## Gap between filled and empty levels and maximum atomic spin moment for a set of point defects in crystals that contain sulfur

The table below gives the gap between filled and empty levels and maximum atomic spin moment of 10 point defects in crystals that contain sulfur. All values were calculated with DD-r2SCANH in VASP. Before these calculations, all structures were relaxed with r2SCAN.

| crystal | crystal structure | defect | gap between filled and empty levels (eV) | max. spin moment of an atom (μB) |
|---|---|---|---|---|
| CdCu2GeS4 | Pmn2_1 | Br-doped, cell of 32 atoms | 0.95 | 0.24 |
| ZnS | wurtzite | 25% Cr | 0.00 | 3.82 |
| SiS2 | I-42d | Ga-doped, cell of 24 atoms | 0.43 | 0.11 |
| CdS | wurtzite | Ge-doped, cell of 48 atoms | 1.66 | 0.55 |
| BiAs2S4 | P1 | Te-doped, cell of 28 atoms | 0.96 | 0.42 |
| Cu2SiS3 | Cmc2_1 | Cl-doped, cell of 36 atoms | 1.37 | 0.19 |
| Sc2S3 | Fddd | Bi-doped, cell of 40 atoms | 0.00 | 0.33 |
| SnS2 | Fd-3m | 25% Fe | 1.04 | 2.47 |
| CuCSN | R3m | 25% Co | 3.34 | 1.87 |
| Ga2Ag2TeS3 | C2 | As-doped, cell of 32 atoms | 0.00 | 0.25 |

The 3 crystals that contain copper have a mean gap between filled and empty levels of 1.89 eV. For the others, the mean is 0.58 eV. The maximum atomic spin moment does not follow the gap between filled and empty levels in any clear way here.